The table lists the refractive index and mean nearest-neighbour distance of 6 crystals of three elements. All values were calculated with PBEsol in VASP 6.6.1.

| crystal | long-wavelength refractive index | mean nearest-neighbour distance (Å) |
|---|---|---|
| ZrTiO4 (Pnc2) | 2.46 | 1.91 |
| Mg4Ta2O9 (P-3c1) | 1.96 | 1.97 |
| LuGaO3 (R3m) | 2.25 | 2.07 |
| Al4InP5 (R3m) | 2.96 | 2.38 |
| SnSiO4 (Cmmm) | 2.02 | 1.84 |
| ScGaN2 (Pmmn) | 3.02 | 2.13 |

A larger mean nearest-neighbour distance tended to go with a higher refractive index in this table. An example that did not follow was Mg4Ta2O9 against ZrTiO4. The mean nearest-neighbour distance was 1.97 Å for Mg4Ta2O9 and 1.91 Å for ZrTiO4, yet the refractive index of Mg4Ta2O9 (1.96) was lower than that of ZrTiO4 (2.46). The mean nearest-neighbour distance ranged from 1.84 Å for SnSiO4 to 2.38 Å for Al4InP5.